**Crystals that contain oxygen and their band gap, volume per atom and density**

Calculations with ABINIT at the PBE level have now been completed for 8 crystals that contain oxygen, and the table gives their band gap, volume per atom and density. Unlike the other columns, the mean atomic mass comes from the formula and not from the calculations. As is usual for PBE, the band gaps here are likely smaller than measured ones.

```
crystal    structure  band gap (eV)  volume per atom (Å³)  density (g/cm³)  mean atomic mass (u)
ZnCdO2           R3m           0.00                 14.46              6.0                 52.45
NaLiSn4O6      P-3m1           0.00                 16.25              5.1                 50.06
Zr2HfSiO8       Cmm2           2.58                 11.61              6.2                 43.08
ZnGeO3           R-3           2.24                 10.25              6.0                 37.20
LiSbO3           R-3           2.85                 11.90              4.9                 35.34
Na3BrO         Pm-3m           1.88                 19.57              2.8                 32.97
YAlO3         I4/mcm           3.70                 10.29              5.3                 32.78
Ti2GeO6         C222           3.70                 19.17              2.5                 29.37
```

The largest volume per atom in the table belongs to Na3BrO, at 19.57 Å³, and the smallest to ZnGeO3, at 10.25 Å³. Looking across the table, volume per atom tends to fall as density rises, although the trend is not strict. The trend does not hold for ZnCdO2 and YAlO3. Although ZnCdO2 has the higher density (6.0 g/cm³ against 5.3 g/cm³), its volume per atom is larger: 14.46 Å³ against 10.29 Å³. Although ZnCdO2 has the larger volume per atom, it is the denser of the two, because its atoms are heavier on average: 52.45 u against 32.78 u for YAlO3. Density is mean atomic mass over volume per atom, so this accounts for the difference.